We calculate the minimum optical phonon frequency and elastic constant C11 of 20 crystals of four elements with PBEsol, using the unnamed plane-wave code, and collect the values in the table below.

| crystal | structure | min. optical phonon at Γ (cm⁻¹) | C11 (GPa) |
|---|---|---|---|
| InCdSbS | R3m | 35 | 75.86 |
| Ti3Nb3SiGe2 | P-62m | 134 | 289.45 |
| Al4Co2RhRu | I4/mmm | 178 | 376.42 |
| Ba2GaOsO6 | Fm-3m | 128 | 258.59 |
| AlInCdO4 | R3m | 69 | 216.32 |
| LaAgSeO | P3m1 | 46 | 111.83 |
| TaWMoN3 | R3 | 166 | 656.55 |
| AlGa2In3As6 | P31m | 46 | 104.31 |
| HfVWC3 | P3m1 | 101 | 555.10 |
| LaSc2S4Br | P4/mmm | 19 | 92.41 |
| TaCuRhRu | P4mm | 115 | 341.26 |
| Ga5SbAsP3 | R3m | 39 | 130.43 |
| TaMoAsC | P3m1 | 153 | 361.26 |
| Al4SbAsP2 | R3m | 48 | 130.42 |
| La2ZrPbO6 | R-3 | 76 | 204.95 |
| Ba2TaGaO6 | P4/mmm | 90 | 331.35 |
| TiRuWC | P6_3mc | 42 | 434.69 |
| Al2GaB3N6 | P3m1 | 104 | 423.49 |
| Ge3TeSeS | P3m1 | 53 | 115.24 |
| TiAgPtRu | F-43m | 132 | 213.13 |

Al4Co2RhRu has the highest minimum optical phonon frequency in the table, 178 cm⁻¹, and LaSc2S4Br has the lowest, 19 cm⁻¹. Where the minimum optical phonon frequency is higher, the elastic constant C11 is mostly higher too. Compared with TiRuWC, TiAgPtRu has a higher minimum optical phonon frequency, 132 cm⁻¹ against 42 cm⁻¹, but an elastic constant C11 that is lower, 213.13 GPa against 434.69 GPa. For the crystals that contain sulfur, 3 in number, the mean minimum optical phonon frequency is 36 cm⁻¹, while the remaining crystals average 98 cm⁻¹.